Shear modulus, formation energy and elastic constant C13 for a set of crystals of three elements

For 18 crystals of three elements, the shear modulus, formation energy and elastic constant C13 were calculated with MACE-MPA-0, using MACE, and the results are collected in the following table.

| crystal | structure | shear modulus (GPa) | formation energy (eV/atom) | C13 (GPa) |
|---|---|---|---|---|
| HgRu4Pb | P-6m2 | 39.70 | 0.74 | 110 |
| InFeCo2 | P4/mmm | 73.37 | 0.06 | 121 |
| Cu2SnBi | P-6m2 | 20.95 | 0.05 | 45 |
| CrFeNi2 | P4mm | 81.69 | 0.03 | 136 |
| MnCoPd6 | P4/mmm | 61.41 | −0.10 | 124 |
| LaSi2Ge2 | P-3m1 | 15.04 | −0.23 | 49 |
| Sn4Te3S5 | R3m | 15.50 | −0.26 | 15 |
| MgGa2N2 | R-3m | 45.17 | −0.45 | 10 |
| ScHfSi | P6_3/mmc | 52.62 | −0.47 | 58 |
| Zn3Te2S | I-4m2 | 21.13 | −0.55 | 40 |
| GdGaGe | P-6m2 | 45.69 | −0.64 | 49 |
| ZnGeCl6 | R-3 | 10.17 | −0.88 | 18 |
| TiVN2 | P-3m1 | 140.44 | −1.25 | 217 |
| LuY2N3 | P-3m1 | 123.79 | −1.80 | 74 |
| AlAgO2 | I-42d | 22.83 | −2.02 | 83 |
| TiInO3 | R3c | 50.51 | −2.32 | 113 |
| Al3InO6 | R3 | 109.01 | −2.75 | 105 |
| SrTi3O6 | P4/mmm | 26.80 | −2.83 | 106 |

Within this set of crystals, the formation energy does not appear to depend on the shear modulus in any systematic way. The formation energy ranges from −2.83 eV/atom for SrTi3O6 to 0.74 eV/atom for HgRu4Pb.